For each of 12 crystals of space group P3m1 that contain nitrogen, the file records the band gap and lattice parameter a as calculated with LDA using Quantum ESPRESSO.

| crystal | band gap (eV) | a (Å) |
|---|---|---|
| Nb4CN3 | 0.000 | 3.0656 |
| TaNbN | 0.000 | 3.0813 |
| ScAlInN3 | 1.615 | 3.0942 |
| ScGaInN3 | 1.539 | 3.1373 |
| Al2InN3 | 1.277 | 3.2023 |
| AlBAsN | 0.465 | 3.2222 |
| ScGa2N3 | 2.226 | 3.2285 |
| Al3PN2 | 0.000 | 3.2670 |
| ScAlN2 | 3.251 | 3.2997 |
| GaBiN2 | 0.000 | 3.2999 |
| GaIn2AsN2 | 0.000 | 3.6265 |
| La2AsN | 0.680 | 4.1783 |

Within this table, band gap and lattice parameter a show no clear relationship.

As is usual for LDA, the calculated band gaps here are likely to be smaller than measured values. These calculations do not show whether all of these crystals can be made, and some of them exist only on paper.